Crystals of three elements and their calculated shear modulus and lattice thermal conductivity at 300 K

In the table below are the shear modulus and lattice thermal conductivity at 300 K of 11 crystals of three elements. These values were not taken from elsewhere but calculated by us with PBEsol in GPAW.

```
crystal,shear modulus (GPa),lattice thermal conductivity at 300 K (W/(m K))
HgAl2Se4 (I-4),20.1,2.4
ZrSiC2 (P3m1),53.3,35.6
Al3InAs4 (P-43m),35.5,24.2
NbRhGe (half-Heusler),74.6,34.7
LiScS2 (R-3m),40.7,5.9
TaCoSn (half-Heusler),94.0,22.2
NbRhPb (half-Heusler),55.1,12.0
HfPdGe (half-Heusler),59.9,17.5
Li6BiSb (Pmmn),25.0,1.7
NaBeBi (P6_3/mmc),22.0,4.7
InAlN2 (P3m1),72.3,88.7
```

Of all the entries, InAlN2 shows the highest lattice thermal conductivity at 300 K, namely 88.7 W/(m K), and Li6BiSb the lowest, namely 1.7 W/(m K). As the lattice thermal conductivity at 300 K becomes higher, the shear modulus generally becomes higher as well, though a few crystals may depart from this pattern. Against this trend, ZrSiC2 combines a higher lattice thermal conductivity at 300 K than TaCoSn (35.6 W/(m K) versus 22.2 W/(m K)) with a shear modulus that is lower (53.3 GPa versus 94.0 GPa). Another pair that departs from the tendency is Al3InAs4 and NbRhPb. Although the lattice thermal conductivity at 300 K of Al3InAs4 is higher, at 24.2 W/(m K) compared with 12.0 W/(m K), its shear modulus is lower, with 35.5 GPa against 55.1 GPa for NbRhPb. The mean lattice thermal conductivity at 300 K of the 3 crystals that contain aluminium is 38.4 W/(m K). The crystals that remain have a mean lattice thermal conductivity at 300 K of 16.8 W/(m K).